Band gaps of crystals that contain zinc

Calculated band gaps for 16 crystals that contain zinc. Method G0W0@PBEsol, program VASP. Relaxation was done separately, with r2SCAN. Mean atomic mass: taken from the formula, not computed.

```
crystal             mean atomic mass (u)  band gap (eV)
ZnF2 (P4_2/mnm)                     34.5           7.06
YZnSiN3 (Cc)                        37.4           3.36
HfZnO3 (R3c)                        58.4           5.16
ZnO (P6_3/mmc)                      40.7           2.39
MgHf2ZnO6 (R3)                      54.3           5.97
ZnCu2SiSeS3 (Cm)                    49.5           1.82
MgZnF4 (I4_1md)                     27.6           8.72
Zn3CdO4 (P-4m2)                     46.6           1.02
Zn4Se3S (P3m1)                      66.3           2.31
ZnPt3O6 (Cmmm)                      74.7           0.97
MgZnO2 (Pmc2_1)                     30.4           3.94
ZnTe (zinc blende)                  96.5           2.14
CaZnC2O6 (R-3)                      22.5           6.84
YZn2InSi2N6 (P1)                    39.6           2.96
ZnInSiN3 (Cc)                       41.7           2.66
Zn4SeS3 (P3m1)                      54.6           2.64
```

The largest band gap belongs to MgZnF4 (8.72 eV) and the smallest to ZnPt3O6 (0.97 eV). In most rows a larger band gap goes with a lower mean atomic mass. Counterexample: band gap of HfZnO3 is larger than that of ZnO (5.16 eV, 2.39 eV), yet the mean atomic mass of HfZnO3 is higher (58.4 u, 40.7 u). Another exception: the band gap of MgHf2ZnO6 is larger than that of YZn2InSi2N6 (5.97 eV vs. 2.96 eV), yet the mean atomic mass of MgHf2ZnO6 is higher (54.3 u vs. 39.6 u). Crystals that contain magnesium: 3, mean band gap 6.21 eV. All others: mean 3.18 eV.